Table of mean nearest-neighbour distance, Young's modulus, bulk modulus and Poisson's ratio: crystals that contain silver

The table lists 8 crystals that contain silver with their mean nearest-neighbour distance, Young's modulus, bulk modulus and Poisson's ratio, all calculated with MACE-MPA-0+D3(BJ) in MACE.

| crystal | mean nearest-neighbour distance (Å) | Young's modulus (GPa) | bulk modulus (GPa) | Poisson's ratio |
|---|---|---|---|---|
| AgSO3 (P2_1/m) | 1.69 | 44.6 | 48 | 0.346 |
| InAgSe2 (P-4m2) | 2.63 | 23.9 | 47 | 0.415 |
| InAgTeS (C2) | 2.61 | 27.4 | 43 | 0.395 |
| AgSbH4O4 (P2/m) | 1.25 | 39.3 | 43 | 0.347 |
| NaAgCl2 (P4/mmm) | 2.77 | 33.3 | 36 | 0.346 |
| LiAgS (Cmcm) | 2.43 | 34.6 | 30 | 0.307 |
| Li2AgI3 (Cmc2_1) | 2.74 | 10.7 | 21 | 0.414 |
| AgAsBr4 (C2/m) | 2.70 | 20.1 | 17 | 0.298 |

The mean nearest-neighbour distance and the Young's modulus tend to run against each other. A larger mean nearest-neighbour distance usually comes with a lower Young's modulus. One case against the tendency: NaAgCl2 has a mean nearest-neighbour distance of 2.77 Å and InAgSe2 one of 2.63 Å, but the Young's modulus of NaAgCl2 (33.3 GPa) is higher than that of InAgSe2 (23.9 GPa). NaAgCl2 and Li2AgI3 have nearly the same mean nearest-neighbour distance, 2.77 Å and 2.74 Å, yet their Young's moduli clearly differ: 33.3 GPa and 10.7 GPa.